For 19 crystals that contain zinc, the table shows the band gap and formation energy. These were obtained from PBE calculations in CP2K. The mean atomic mass in the table was not calculated. It is taken from the formula.

| crystal | structure | band gap (eV) | mean atomic mass (u) | formation energy (eV/atom) |
|---|---|---|---|---|
| Li2VZnO4 | P-6m2 | 0.000 | 24 | -1.962 |
| V2ZnCdO7 | C2 | 2.400 | 36 | -1.985 |
| ZnGeN2 | P3m1 | 0.000 | 42 | 0.039 |
| MgZnRh4O8 | F-43m | 0.805 | 45 | -1.061 |
| CaZn3Cd2O6 | P3m1 | 0.460 | 46 | -1.425 |
| ZnCdSn2O6 | Cm | 0.999 | 51 | -1.291 |
| Zn5Se2S3 | R3m | 1.321 | 58 | -0.787 |
| Zn5HgS6 | P3m1 | 0.850 | 60 | -0.713 |
| Ti4ZnPbC2 | P-6m2 | 0.000 | 61 | -0.593 |
| ZrZn2Al | P4/mmm | 0.000 | 62 | -0.404 |
| Zn4TeSeS2 | Pm | 0.798 | 67 | -0.702 |
| Zn5HgSe3S3 | P3m1 | 0.713 | 72 | -0.652 |
| Zn2Cd2TeS3 | Pm | 0.592 | 72 | -0.618 |
| Ba2ZnS3 | P-6 | 1.135 | 73 | -1.418 |
| ZrZn2Ga | P4/mmm | 0.000 | 73 | -0.429 |
| La2Zn17 | R-3m | 0.000 | 73 | -0.258 |
| CaZn3Pd2 | Cmmm | 0.000 | 75 | -0.536 |
| MgZnAl4Te8 | F-43m | 0.542 | 87 | -0.515 |
| CsLaZnTe3 | Cmcm | 1.511 | 120 | -1.178 |

In most cases, a higher formation energy goes with a smaller band gap. The tendency fails for Zn4TeSeS2 and Li2VZnO4. Of the two, Zn4TeSeS2 has the higher formation energy, with -0.702 eV/atom against -1.962 eV/atom. But the band gap of Zn4TeSeS2 is larger: 0.798 eV against 0.000 eV.

Among the crystals, 4 contain cadmium. Their mean band gap is 1.113 eV, against 0.512 eV for the rest. Compare Li2VZnO4 with V2ZnCdO7. Their values of formation energy are close, at -1.962 eV/atom and -1.985 eV/atom. Their values of band gap are not: 0.000 eV and 2.400 eV.